Calculated minimum optical phonon frequency, band gap and volume per atom for crystals of space group Cm

Let us work through a set of 11 crystals of space group Cm. Their minimum optical phonon frequency, band gap and volume per atom were calculated with tblite at the GFN1-xTB level and are listed below.

| crystal | min. optical phonon at Γ (cm⁻¹) | band gap (eV) | volume per atom (Å³) |
|---|---|---|---|
| B6AsP5 | 162.1 | 1.939 | 12.15 |
| AlB3As2P2 | -34.1 | 0.621 | 14.59 |
| B3AsPN | 126.8 | 0.398 | 10.35 |
| HfTi3Se8 | -58.5 | 0.219 | 23.32 |
| AlB5As3N3 | 162.0 | 0.210 | 10.39 |
| Si6Ge5Sn | 39.0 | 0.149 | 23.62 |
| B6SbN5 | 123.4 | 0.000 | 7.84 |
| TaWMo2Se8 | 17.5 | 0.000 | 19.07 |
| GaB3As2N2 | -101.3 | 0.000 | 12.97 |
| AlB4AsN4 | 49.8 | 0.000 | 12.45 |
| AlB6As3N4 | 78.0 | 0.000 | 9.53 |

As a rule, a larger volume per atom tends to come with a lower minimum optical phonon frequency in this table, though not in every case. A departure from this is found for Si6Ge5Sn and GaB3As2N2. Although the volume per atom of Si6Ge5Sn is larger (23.62 Å³ versus 12.97 Å³), its minimum optical phonon frequency is higher (39.0 cm⁻¹ versus -101.3 cm⁻¹). The minimum optical phonon frequency ranges from -101.3 cm⁻¹ for GaB3As2N2 up to 162.1 cm⁻¹ for B6AsP5. Before going on, check the phonon frequencies for negative values. A negative value here means the frequency is imaginary, and that in turn means the structure is not stable in this form.